Calculated surface energy, electron affinity and minimum direct gap of films with (100) faces that contain nitrogen

The table below lists the surface energy, electron affinity and minimum direct gap of 9 films with (100) faces that contain nitrogen, calculated with PBE in VASP.

| crystal | crystal structure | film | surface energy (J/m²) | electron affinity (eV) | minimum direct gap (eV) |
|---|---|---|---|---|---|
| Sc3AlIn2N6(100) | C2/m | 20.3 Å | 0.7 | 2.36 | 1.746 |
| Ga2InN3(100) | Cmc2_1 | 5.0 Å | 1.6 | 4.82 | 1.077 |
| In5AsN4(100) | Imm2 | 5.5 Å | 0.9 | 4.49 | 0.534 |
| La4S3N2(100) | Pnnm | 6.8 Å | 0.7 | 3.18 | 1.982 |
| Li2CN2(100) | I4/mmm | 7.4 Å | 0.4 | 1.40 | 3.574 |
| MgSiN2(100) | Pna2_1 | 5.3 Å | 1.7 | 2.54 | 2.328 |
| Al3AsN2(100) | Imm2 | 8.2 Å | 0.9 | 3.72 | 1.579 |
| InAlN2(100) | Pna2_1 | 8.6 Å | 1.6 | 4.29 | 1.124 |
| Ga3As2N(100) | Imm2 | 5.7 Å | 0.6 | 4.40 | 1.000 |

Of all entries, Ga2InN3(100) shows the largest electron affinity and Li2CN2(100) the smallest, with values of 4.82 eV and 1.40 eV. For most pairs of crystals, the one with the larger electron affinity has the smaller minimum direct gap. The comparison of Ga2InN3(100) with In5AsN4(100) departs from the trend: the electron affinity is 4.82 eV for Ga2InN3(100) and 4.49 eV for In5AsN4(100), but the minimum direct gap is 1.077 eV and 0.534 eV, so Ga2InN3(100) has the larger value.